Here 8 crystals of space group Cm are compared by their band gap and effective electron mass, each value calculated with PW91 as implemented in VASP. Before these calculations, all structures were relaxed with a different method, PBEsol. These calculations say nothing about whether each crystal can be made, and some are known only on paper.

| crystal | band gap (eV) | electron mass (mₑ) |
|---|---|---|
| Y2HfSiO7 | 4.790 | 0.486 |
| Y2ZrHfO7 | 4.525 | 0.502 |
| Y2HfGeO7 | 4.365 | 0.499 |
| ScAl4InN6 | 2.929 | 0.317 |
| HfCd2SnO6 | 1.589 | 0.277 |
| GaAlAs2 | 1.130 | 0.072 |
| AlGaIn6N8 | 0.526 | 0.111 |
| Al2GaInSbAs5 | 0.308 | 0.218 |

The effective electron mass ranges from 0.072 mₑ for GaAlAs2 up to 0.502 mₑ for Y2ZrHfO7. As a rule, though not without exceptions, a larger effective electron mass goes together with a larger band gap in this table. Against the tendency, Al2GaInSbAs5 combines a larger effective electron mass than GaAlAs2 (0.218 mₑ against 0.072 mₑ) with a band gap that is smaller (0.308 eV against 1.130 eV). The 3 crystals that contain yttrium have a mean effective electron mass of 0.496 mₑ. The others average 0.199 mₑ.